Here we compare 7 crystals of space group Pmmn. We calculate their bulk modulus, density and Young's modulus with PBEsol, using the unnamed code.

```
crystal   bulk modulus (GPa)  density (g/cm³)  Young's modulus (GPa)
NaAgCl2                 36.9            3.985                   31.0
LiAgCl2                 43.1            4.154                   34.6
Li2VAlO4               121.1            3.341                  139.3
Nb2O5                  163.2            4.536                  146.6
RuC2                   181.6            7.489                  224.8
VPdPt                  249.4           13.918                  291.4
YScN2                  187.8            5.272                  334.0
```

The bulk modulus ranges from 36.9 GPa for NaAgCl2 to 249.4 GPa for VPdPt. The Young's modulus and the bulk modulus mostly go up together in this table. YScN2 and VPdPt break the tendency. The Young's modulus is higher for YScN2 (334.0 GPa, against 291.4 GPa), while the bulk modulus is lower for YScN2 (187.8 GPa, against 249.4 GPa).